This table holds calculated elastic constant C11 and Debye temperature for 10 crystals that contain tellurium. The calculations used PET-OMat-S as implemented in UPET 0.3.1.

| crystal | structure | C11 (GPa) | elastic Debye temperature (K) |
|---|---|---|---|
| Tl2GeTe | I-42d | 38.5 | 141.8 |
| ZnPb2Te2Se | I4/mmm | 44.3 | 149.6 |
| CoCu2GeTe4 | I-42m | 51.6 | 169.9 |
| Mg2BeCd2Te5 | R3m | 53.9 | 178.7 |
| Mg2HgTe3 | I-4m2 | 54.6 | 156.1 |
| ZnCd2Te3 | I-4m2 | 60.7 | 172.7 |
| Mn2FeTe3 | R32 | 68.5 | 222.0 |
| ZnAlSbTe | R3m | 83.2 | 247.6 |
| Cd2TeS | P4/mmm | 87.0 | 228.1 |
| Zn6TeSe5 | P3m1 | 87.7 | 251.5 |

Tl2GeTe sits at the bottom in elastic constant C11 with 38.5 GPa. Zn6TeSe5 sits at the top with 87.7 GPa. Where the elastic constant C11 is higher, the Debye temperature is usually higher too. Mg2HgTe3 has a higher elastic constant C11 than CoCu2GeTe4 (54.6 GPa against 51.6 GPa). Its Debye temperature is nevertheless lower: 156.1 K against 169.9 K.